### Mean nearest-neighbour distance, formation energy, maximum atomic spin moment and density of crystals of three elements

For 10 crystals of three elements, the mean nearest-neighbour distance, formation energy, maximum atomic spin moment and density given here were calculated with PBEsol, using the unnamed plane-wave code.

| crystal | mean nearest-neighbour distance (Å) | formation energy (eV/atom) | max. spin moment of an atom (μB) | density (g/cm³) |
|---|---|---|---|---|
| TiVO4 (I-4m2) | 1.908 | -2.7387 | 0.714 | 4.1 |
| Lu2NiO4 (I4/mmm) | 1.989 | -2.5089 | 1.143 | 10.0 |
| VMnO4 (Cmmm) | 1.881 | -2.1087 | 2.265 | 5.0 |
| CuSO4 (Pmn2_1) | 1.573 | -1.0685 | 0.370 | 4.0 |
| EuFe2As2 (I4/mmm) | 2.451 | -0.6828 | 6.658 | 8.6 |
| MnCrB4 (Pmmm) | 1.887 | -0.3408 | 1.762 | 5.7 |
| MnAg6O4 (P6_3mc) | 2.025 | -0.2812 | 1.340 | 7.9 |
| VCo6Ge6 (P6/mmm) | 2.403 | -0.2724 | 0.789 | 8.7 |
| TaCrC2 (R-3m) | 2.114 | -0.2543 | 1.483 | 10.9 |
| TaFeRu2 (Heusler) | 2.643 | -0.1361 | 3.170 | 12.8 |

- With 12.8 g/cm³, TaFeRu2 shows the highest density of the set, while CuSO4, with 4.0 g/cm³, shows the lowest.
- Taken as a whole, the data suggest that a larger mean nearest-neighbour distance is usually accompanied by a higher density.
- One departure from this pattern concerns EuFe2As2 and Lu2NiO4. The mean nearest-neighbour distance of EuFe2As2 is larger (2.451 Å against 1.989 Å), while its density is lower (8.6 g/cm³ against 10.0 g/cm³).
- Averaged over the 5 crystals that contain oxygen, the density is 6.2 g/cm³. For the others it is 9.3 g/cm³.